Table below has 8 rhodium vacancies. Columns: maximum shift of a host atom and density of states near the Fermi level. All values calculated with PBE in VASP 6.6.1.

```json
[
  {"crystal": "RhO2", "crystal structure": "P4_2/mnm", "defect": "Rh vacancy, cell of 23 atoms", "max. shift of a host atom (Å)": 0.111, "DOS within 0.4 eV of the Fermi level (states/eV per atom)": 0.7},
  {"crystal": "Rh6GePb", "crystal structure": "P-6m2", "defect": "Rh vacancy (site 1 of 2), cell of 23 atoms", "max. shift of a host atom (Å)": 0.137, "DOS within 0.4 eV of the Fermi level (states/eV per atom)": 1.0},
  {"crystal": "Al2Rh", "crystal structure": "P4/mmm", "defect": "Rh vacancy, cell of 23 atoms", "max. shift of a host atom (Å)": 0.084, "DOS within 0.4 eV of the Fermi level (states/eV per atom)": 0.4},
  {"crystal": "Al4RhIr", "crystal structure": "I4/mmm", "defect": "Rh vacancy, cell of 23 atoms", "max. shift of a host atom (Å)": 0.088, "DOS within 0.4 eV of the Fermi level (states/eV per atom)": 0.4},
  {"crystal": "AlRhRu", "crystal structure": "I4mm", "defect": "Rh vacancy, cell of 26 atoms", "max. shift of a host atom (Å)": 0.117, "DOS within 0.4 eV of the Fermi level (states/eV per atom)": 1.2},
  {"crystal": "Rh3Mo", "crystal structure": "P6_3/mmc", "defect": "Rh vacancy, cell of 23 atoms", "max. shift of a host atom (Å)": 0.070, "DOS within 0.4 eV of the Fermi level (states/eV per atom)": 0.8},
  {"crystal": "LiAl2Rh", "crystal structure": "I4/mmm", "defect": "Rh vacancy, +2% biaxial strain in the (001) plane, cell of 31 atoms", "max. shift of a host atom (Å)": 0.053, "DOS within 0.4 eV of the Fermi level (states/eV per atom)": 0.4},
  {"crystal": "Zr2Rh3Mo", "crystal structure": "R-3m", "defect": "Rh vacancy, cell of 23 atoms", "max. shift of a host atom (Å)": 0.122, "DOS within 0.4 eV of the Fermi level (states/eV per atom)": 1.0}
]
```

The maximum shift of a host atom of the Rh vacancy in Rh6GePb is the largest here, 0.137 Å. That of the Rh vacancy in LiAl2Rh is the smallest, 0.053 Å. Crystals with a larger maximum shift of a host atom mostly have a higher density of states near the Fermi level too. Not without exceptions. Not all pairs follow. For the Rh vacancy in Al4RhIr, maximum shift of a host atom is 0.088 Å and density of states near the Fermi level is 0.4 states/eV per atom. For the Rh vacancy in Rh3Mo, maximum shift of a host atom is 0.070 Å and density of states near the Fermi level is 0.8 states/eV per atom. So the larger maximum shift of a host atom comes with the lower density of states near the Fermi level here. Mean maximum shift of a host atom for the 4 crystals that contain aluminium: 0.086 Å. For the rest: 0.110 Å.